# Table of elastic constant C33, elastic constant C12 and minimum direct gap for crystals of space group P6_3/mmc

Below are the elastic constant C33, elastic constant C12 and minimum direct gap of 13 crystals of space group P6_3/mmc. All values were calculated with LDA using CP2K.

```
crystal  C33 (GPa)  C12 (GPa)  minimum direct gap (eV)
InTe          33.2       18.5                    0.287
MoS2          70.8       64.0                    1.776
InS           44.1       28.7                    0.681
GaSe          33.9       27.4                    0.788
MoTe2         50.1       36.7                    1.048
GaCuS2       316.0       43.8                    0.480
AlInS3       173.3       87.4                    1.121
BN            29.6      206.9                    3.439
GaS           41.5       33.0                    1.569
InSe          36.7       23.6                    0.279
YCuO2        307.8       76.2                    2.772
MoSe2         50.3       45.2                    1.511
YAgO2        291.5       70.9                    2.922
```

BN comes out on top for minimum direct gap with 3.439 eV, while InSe sits at the bottom with 0.279 eV. Where the elastic constant C12 is higher, the minimum direct gap is usually larger too. A case that breaks the pattern is AlInS3 next to MoS2. Its elastic constant C12 is higher, 87.4 GPa compared with 64.0 GPa, and still its minimum direct gap is smaller, 1.121 eV compared with 1.776 eV.